**Minimum direct gaps in crystals of three elements, calculated values**

The table holds 14 crystals of three elements. It lists their minimum direct gaps. VASP was used to compute these with HSE03. The structures used here come from a relaxation with r2SCAN+D3(BJ). The column for mean atomic mass needs no calculation. It follows directly from the formula.

<table>
<tr><th>crystal</th><th>structure</th><th>minimum direct gap (eV)</th><th>mean atomic mass (u)</th></tr>
<tr><td>Au5HI4</td><td>I4/mmm</td><td>0.62</td><td>149.35</td></tr>
<tr><td>BiSbTe3</td><td>R3m</td><td>0.46</td><td>142.71</td></tr>
<tr><td>Bi4Te3S3</td><td>R3m</td><td>0.62</td><td>131.49</td></tr>
<tr><td>HfTeSe</td><td>P2_1/m</td><td>0.42</td><td>128.35</td></tr>
<tr><td>Au5HCl4</td><td>I4/mmm</td><td>0.67</td><td>112.77</td></tr>
<tr><td>BiBrO</td><td>P4/nmm</td><td>3.07</td><td>101.63</td></tr>
<tr><td>Mo2TeSe3</td><td>Imm2</td><td>1.09</td><td>92.74</td></tr>
<tr><td>GaInSe2</td><td>P-3m1</td><td>1.15</td><td>85.62</td></tr>
<tr><td>WMo3S8</td><td>Imm2</td><td>1.87</td><td>60.68</td></tr>
<tr><td>HfTiS4</td><td>P2/m</td><td>1.05</td><td>59.10</td></tr>
<tr><td>Ga4SeS3</td><td>Cm</td><td>2.13</td><td>56.76</td></tr>
<tr><td>AlB7As8</td><td>Pmm2</td><td>0.86</td><td>43.88</td></tr>
<tr><td>AlB7P8</td><td>Pmm2</td><td>0.99</td><td>21.90</td></tr>
<tr><td>AlB7N8</td><td>Pmm2</td><td>3.94</td><td>13.42</td></tr>
</table>

AlB7N8 has the largest minimum direct gap in the table, at 3.94 eV. HfTeSe has the smallest, at 0.42 eV. The mean atomic mass mostly falls as the minimum direct gap grows. A few crystals may break this pattern.

An exception: BiBrO has a minimum direct gap of 3.07 eV, above the 0.86 eV of AlB7As8. Its mean atomic mass, 101.63 u, is higher than the 43.88 u of AlB7As8. WMo3S8 and AlB7P8 are also an exception. WMo3S8 has the larger minimum direct gap, with 1.87 eV against 0.99 eV. Yet its mean atomic mass is higher, with 60.68 u against 21.90 u. 4 crystals contain tellurium. Their mean minimum direct gap is 0.65 eV. The mean for the others is 1.64 eV.